Crystals that contain yttrium: density and static permittivity

Each of the 8 crystals that contain yttrium in the table was calculated with LDA in the unnamed plane-wave code, and the columns give the density and static permittivity that came out.

| crystal | density (g/cm³) | static relative permittivity |
|---|---|---|
| NaYAsBr (R3m) | 4.4 | 14.28 |
| YVO4 (I4_1/a) | 5.0 | 15.73 |
| Y2O3 (P-3m1) | 5.8 | 18.04 |
| YScV2O8 (I-4) | 4.7 | 20.08 |
| Y2Se3 (P-3m1) | 5.5 | 21.82 |
| LaYO3 (P-3m1) | 6.4 | 22.70 |
| Y2ScInN4 (R-3m) | 6.4 | 51.06 |
| Y2ScGaN4 (R-3m) | 6.1 | 54.90 |

Sorted from the highest static permittivity to the lowest static permittivity, the list starts with Y2ScGaN4 at 54.90 and ends with NaYAsBr at 14.28. Crystals with a higher static permittivity tend to have a higher density as well, though this is not a strict rule. Compare Y2ScGaN4 with LaYO3. Although Y2ScGaN4 has a higher static permittivity (54.90 versus 22.70), its density is lower (6.1 g/cm³ versus 6.4 g/cm³). Averaged over the 3 crystals that contain scandium, the static permittivity is 42.01. For the remaining crystals the average is 18.51.